Band gap and effective hole mass of crystals that contain aluminium

We report band gap and effective hole mass of 8 crystals that contain aluminium, all computed with WC using GPAW. The calculations use structures previously relaxed with PBEsol.

| crystal | structure | band gap (eV) | hole mass (mₑ) |
|---|---|---|---|
| LuAl3O6 | R3 | 4.985 | 2.363 |
| AlGaB2N4 | Cm | 3.964 | 0.673 |
| Al3InO6 | R3 | 3.644 | 2.058 |
| TaAlO4 | I-4m2 | 2.281 | 2.538 |
| AlGaIn2O6 | R3 | 2.127 | 1.956 |
| AlGa3P4 | P3m1 | 1.414 | 0.284 |
| Al3GaB2As6 | P31m | 0.540 | 0.226 |
| Al2GaP2N | I-4m2 | 0.389 | 0.265 |

Effective hole mass and band gap tend to increase together across the table. The trend does not hold for TaAlO4 and AlGaB2N4: with a larger effective hole mass (2.538 mₑ against 0.673 mₑ), TaAlO4 has a smaller band gap (2.281 eV against 3.964 eV). TaAlO4 has the largest effective hole mass (2.538 mₑ), Al3GaB2As6 the smallest (0.226 mₑ). A mean effective hole mass of 2.229 mₑ holds for the 4 crystals that contain oxygen, compared with 0.362 mₑ for the others. As is usual for WC, the calculated band gaps are likely smaller than measured values.